Films with (10-10) faces: ionisation energy, band gap and electron affinity from calculations

The table below lists 8 films with (10-10) faces with their ionisation energy, band gap and electron affinity. All of these values come from LDA calculations run in SIESTA 5.4.2. The geometry of each crystal comes from an earlier relaxation with PBEsol.

<table>
<tr><th>crystal</th><th>crystal structure</th><th>film</th><th>ionisation energy (eV)</th><th>band gap (eV)</th><th>electron affinity (eV)</th></tr>
<tr><td>Al5GaN6(10-10)</td><td>P31m</td><td>9.4 Å</td><td>6.11</td><td>2.91</td><td>3.2</td></tr>
<tr><td>AlN(10-10)</td><td>wurtzite</td><td>10.8 Å</td><td>5.93</td><td>2.77</td><td>3.2</td></tr>
<tr><td>MgSe(10-10)</td><td>wurtzite</td><td>14.6 Å</td><td>6.45</td><td>2.57</td><td>3.9</td></tr>
<tr><td>SiC(10-10)</td><td>P6_3mc</td><td>10.7 Å, H-capped</td><td>5.12</td><td>2.52</td><td>2.6</td></tr>
<tr><td>SiGe3(10-10)</td><td>P6_3mc</td><td>3.4 Å, H-capped</td><td>4.94</td><td>1.77</td><td>3.2</td></tr>
<tr><td>CaLiP(10-10)</td><td>P-62m</td><td>12.0 Å</td><td>2.59</td><td>1.20</td><td>1.4</td></tr>
<tr><td>SiGe5C6(10-10)</td><td>P31m</td><td>14.3 Å</td><td>4.69</td><td>0.33</td><td>4.4</td></tr>
<tr><td>CdPb2SeS2(10-10)</td><td>P-3m1</td><td>3.6 Å</td><td>4.57</td><td>0.32</td><td>4.2</td></tr>
</table>

The ionisation energy is highest for MgSe(10-10) (6.45 eV) and lowest for CaLiP(10-10) (2.59 eV). The band gap and the ionisation energy mostly go up together here. Where the band gap is larger, the ionisation energy is usually higher too. Al5GaN6(10-10) and MgSe(10-10) go against the trend. Al5GaN6(10-10) has the larger band gap of the two (2.91 eV versus 2.57 eV), but its ionisation energy of 6.11 eV is lower than the 6.45 eV we get for MgSe(10-10).